In the table that follows, each of 6 point defects in crystals that contain sulfur is listed with its distance to the site's neighbours, gap between filled and empty levels and change in volume per atom, as calculated in GPAW 26.7.0 with PBEsol.

| crystal | crystal structure | defect | mean distance to neighbours (Å) | gap between filled and empty levels (eV) | change in volume (%) |
|---|---|---|---|---|---|
| Zn2SeS | I-42m | 12.5% P | 2.3052 | 0.0 | 0.057 |
| Al2CS | R3m | Cl-doped, cell of 28 atoms | 2.5231 | 0.0 | 0.274 |
| MgIn2S4 | spinel | As-doped, cell of 28 atoms | 2.6652 | 0.0 | 1.059 |
| Rb3InS3 | C2/m | Pb-doped, cell of 28 atoms | 2.6420 | 0.1 | 1.889 |
| ZnS | zinc blende | 25% Co | 2.2519 | 0.2 | -2.550 |
| Cu2ZnSnS4 | I-4 | Cr-doped, cell of 32 atoms | 2.2258 | 0.3 | -2.404 |

Among the crystals, 3 contain zinc. Their mean gap between filled and empty levels is 0.2 eV, against 0.0 eV for the others. As a rule, though not without exceptions, a larger gap between filled and empty levels goes together with a smaller distance to the site's neighbours in this table. A case that runs against it is Pb-doped Rb3InS3, whose gap between filled and empty levels of 0.1 eV exceeds the 0.0 eV of Zn2SeS with 12.5% P, while its distance to the site's neighbours of 2.6420 Å is larger than the value for Zn2SeS with 12.5% P, 2.3052 Å.